Density of states near the Fermi level, volume per atom and density for crystals of space group P4/mmm

We calculated the density of states near the Fermi level, volume per atom and density of 7 crystals of space group P4/mmm with r2SCAN+D4, using VASP 6.6.1, and the results are listed below. The mean atomic mass column is not computed by the method. It is fixed by the formula of each crystal.

| crystal | DOS within 0.2 eV of the Fermi level (states/eV per atom) | mean atomic mass (u) | volume per atom (Å³) | density (g/cm³) |
|---|---|---|---|---|
| Al3Cu | 0.282 | 36 | 14.404 | 4.165 |
| InP2BrO4 | 0.110 | 40 | 12.908 | 5.156 |
| AgSbSe2 | 0.266 | 97 | 23.166 | 6.945 |
| AgInTe2 | 0.427 | 119 | 26.855 | 7.387 |
| ZnCdO2 | 0.052 | 52 | 11.586 | 7.517 |
| InAg | 0.324 | 111 | 20.139 | 9.181 |
| InTl2Bi3 | 0.445 | 192 | 30.815 | 10.333 |

On the whole, a higher density of states near the Fermi level goes with a larger volume per atom in this table. Expect some exceptions. Compare Al3Cu with AgSbSe2: Al3Cu has a higher density of states near the Fermi level (0.282 states/eV per atom versus 0.266 states/eV per atom), and still its volume per atom of 14.404 Å³ is smaller than the 23.166 Å³ of AgSbSe2.